This table holds the calculated maximum atomic spin moment, distance to the site's neighbours and substitution energy of 6 point defects in crystals that contain aluminium. The calculations were done in Quantum ESPRESSO at the PBE level.

```
crystal,crystal structure,defect,max. spin moment of an atom (μB),mean distance to neighbours (Å),substitution energy (eV)
AlGa2InO6,R3,"Cd-doped, cell of 40 atoms",0.109,2.271,6.973
AlN,zinc blende,"Cd-doped, cell of 54 atoms",0.125,2.168,5.917
ScAlCl6,R-3,"Ge-doped, cell of 32 atoms",0.196,2.480,3.284
Al4P3N,P-43m,"Ge-doped, cell of 32 atoms",0.171,2.441,2.164
AlF3,ReO3 type,"Ti-doped, cell of 32 atoms",0.712,1.957,1.189
AlCuS2,I-42d,"Ni-doped, cell of 32 atoms",0.728,2.274,0.733
```

Looking at the distance to the site's neighbours column, the values range from 1.957 Å for Ti-doped AlF3 up to 2.480 Å for Ge-doped ScAlCl6. If you sort the crystals by distance to the site's neighbours, the maximum atomic spin moment does not rise or fall in any clear pattern. Compare Cd-doped AlGa2InO6 and Ni-doped AlCuS2: with a distance to the site's neighbours of 2.271 Å and 2.274 Å, they are very close, yet the maximum atomic spin moment is 0.109 μB for one and 0.728 μB for the other. The defect energies are for neutral defects, with atoms exchanged with the pure elements.